For 13 crystals of space group P-3m1, the longitudinal speed of sound, minimum direct gap and elastic constant C11 were calculated with r2SCAN in the unnamed plane-wave code and are given below.

\begin{tabular}{lrrr}
\hline
crystal & longitudinal speed of sound (km/s) & minimum direct gap (eV) & C11 (GPa) \\
\hline
Sc5GaN6 & 9.216 & 1.62 & 431.6 \\
Al2InN3 & 8.681 & 3.50 & 484.5 \\
ScGa2InO6 & 7.373 & 2.98 & 307.9 \\
ScInN2 & 6.662 & 1.43 & 228.3 \\
ScGaCu2O4 & 6.553 & 2.06 & 227.3 \\
MgCdS2 & 5.246 & 2.10 & 127.8 \\
Mg3As2 & 5.179 & 1.70 & 109.1 \\
Cd3SeS2 & 4.496 & 0.95 & 126.2 \\
BaCd2P2 & 4.330 & 1.22 & 108.2 \\
MgCdSe2 & 4.192 & 1.40 & 104.6 \\
BaCd2Sb2 & 3.297 & 0.25 & 78.2 \\
Mg3Bi2 & 3.297 & 0.42 & 70.8 \\
Pb3Te2S & 3.236 & 0.98 & 80.5 \\
\hline
\end{tabular}

The minimum direct gap ranges from 0.25 eV for BaCd2Sb2 to 3.50 eV for Al2InN3. Where the minimum direct gap is larger, the elastic constant C11 is usually higher too. MgCdS2 has a larger minimum direct gap than Sc5GaN6, 2.10 eV against 1.62 eV, but a lower elastic constant C11, 127.8 GPa against 431.6 GPa. This runs against the trend. Crystals that contain indium, 3 in total, average 2.64 eV in minimum direct gap. The remaining crystals average 1.27 eV.